Table of outward shift of the neighbours, maximum shift of a host atom and defect formation energy for point defects in crystals that contain nitrogen

Listed here are 14 point defects in crystals that contain nitrogen and their outward shift of the neighbours, maximum shift of a host atom and defect formation energy, each value calculated by MACE 0.3.16 with MACE-MPA-0.

```
crystal     crystal structure                                              defect  mean outward shift of neighbours (Å)  max. shift of a host atom (Å)  defect formation energy (eV)
AlIn2N3                  P3m1   In-on-Al antisite (site 2 of 2), cell of 36 atoms                                  0.21                           0.23                           2.2
Sc3Al2InN6                 C2          Al vacancy (site 2 of 2), cell of 35 atoms                                  0.19                           0.21                           5.4
B3PN2                    P3m1           B vacancy (next to 3 N), cell of 23 atoms                                  0.12                           0.12                           2.7
YScInN3                  P3m1                         Y vacancy, cell of 23 atoms                                  0.11                           0.13                           6.2
HfTiCN                    R3m                         N vacancy, cell of 27 atoms                                  0.08                           0.11                           3.2
HfTi2N3                 P-3m1                        Ti vacancy, cell of 23 atoms                                  0.07                           0.10                           3.2
WMoN2                    P3m1                        Mo vacancy, cell of 35 atoms                                  0.05                           0.25                           1.2
YIn2N3                  P-3m1  N vacancy (next to 3 In and 3 Y), cell of 23 atoms                                  0.02                           0.09                           2.0
Y3InN4                   Pmmm                  Y-on-In antisite, cell of 32 atoms                                 −0.01                           0.04                          −4.1
ZrHf2CN2                P-3m1                   C-on-N antisite, cell of 24 atoms                                 −0.01                           0.02                           1.3
Ta2W2CN                  P2/m                         N vacancy, cell of 23 atoms                                 −0.02                           0.05                           2.0
Ta2NbN3                   P-6                 Ta-on-Nb antisite, cell of 36 atoms                                 −0.02                           0.02                          −0.2
AlGa2N3                  P3m1           N vacancy (site 2 of 6), cell of 47 atoms                                 −0.04                           0.05                           5.5
AlGa4In3N8                 Pm   Al-on-Ga antisite (site 2 of 4), cell of 32 atoms                                 −0.05                           0.06                          −1.6
```

Maximum shift of a host atom tends to be larger where outward shift of the neighbours is larger. The C-on-N antisite in ZrHf2CN2 and the Al-on-Ga antisite in AlGa4In3N8 go against this: the C-on-N antisite in ZrHf2CN2 has the larger outward shift of the neighbours (−0.01 Å against −0.05 Å) but the smaller maximum shift of a host atom (0.02 Å against 0.06 Å). The B vacancy in B3PN2 and the Mo vacancy in WMoN2 give another counterexample. The outward shift of the neighbours of the B vacancy in B3PN2, 0.12 Å, is larger than the 0.05 Å of the Mo vacancy in WMoN2, while the maximum shift of a host atom of the B vacancy in B3PN2, 0.12 Å, is smaller than the 0.25 Å of the Mo vacancy in WMoN2. The defects are neutral. Their energies are for atoms exchanged with the pure elements.